# Calculated elastic constant C44 and bulk modulus for crystals of two elements

Using the unnamed code and PBE+D3(BJ), the elastic constant C44 and bulk modulus were calculated for 8 crystals of two elements, as listed in the table below.

```
crystal  structure  C44 (GPa)  bulk modulus (GPa)
MgCl2    CdI2 type       4.89                  22
CdSe        P4/nmm      19.69                  33
In2Se3        R-3m      15.44                  40
VSe2     CdI2 type      23.99                  40
SnO         P4/nmm      28.96                  41
TaSe2    CdI2 type      21.87                  49
NbSe2    CdI2 type      25.05                  51
PtS2     CdI2 type      48.49                  61
```

The bulk modulus mostly rises along with the elastic constant C44. CdSe and In2Se3 go against this: CdSe has an elastic constant C44 of 19.69 GPa and In2Se3 one of 15.44 GPa, but the bulk modulus is 33 GPa for CdSe and 40 GPa for In2Se3, so that of CdSe is lower.